The band gap on the k-point mesh and formation energy of crystals that contain chromium as calculated

The table below lists the band gap on the k-point mesh and formation energy of 16 crystals that contain chromium, as I calculated them with PBE+U in VASP 6.6.1. Gaps under 0.1 eV are given as zero.

| crystal | structure | gap on the k-point mesh (eV) | formation energy (eV/atom) |
|---|---|---|---|
| Cs2KCr2F9 | P6_3/mmc | 4.03 | −3.10 |
| LiMnCrF6 | P4_2nm | 3.04 | −3.08 |
| Cr3AgF10 | P6_3mc | 2.69 | −2.55 |
| NaCrSn2O6 | C2/c | 1.87 | −2.06 |
| Y3Cr5GeO14 | P3 | 1.73 | −2.71 |
| K2Cr2B2O7 | P1 | 1.29 | −2.35 |
| Ca4Cr6ReO16 | C2 | 1.14 | −2.40 |
| Sc2Cr2O7 | I4_1/amd | 0.83 | −2.84 |
| Cs3RbCr2O5 | Cm | 0.76 | −1.74 |
| BaYCr3O7 | Cmm2 | 0.73 | −2.54 |
| Na4Cr3NiO8 | P2/m | 0.61 | −2.04 |
| Nb2Zn2Cr2O9 | P1 | 0.52 | −2.38 |
| KCr11O17 | R3m | 0.00 | −2.18 |
| Cr2Sb2O7 | Fd-3m | 0.00 | −1.87 |
| SrMn4CrO7 | Cmc2_1 | 0.00 | −2.12 |
| Mn3Cr2InO9 | P6_3cm | 0.00 | −2.05 |

I find that a larger band gap on the k-point mesh usually goes with a lower formation energy here. The tendency does not hold for NaCrSn2O6 and BaYCr3O7. The band gap on the k-point mesh of NaCrSn2O6 is larger (1.87 eV against 0.73 eV), but its formation energy (−2.06 eV/atom) is higher than that of BaYCr3O7 (−2.54 eV/atom). No crystal here has a formation energy above that of Cs3RbCr2O5 (−1.74 eV/atom) or below that of Cs2KCr2F9 (−3.10 eV/atom).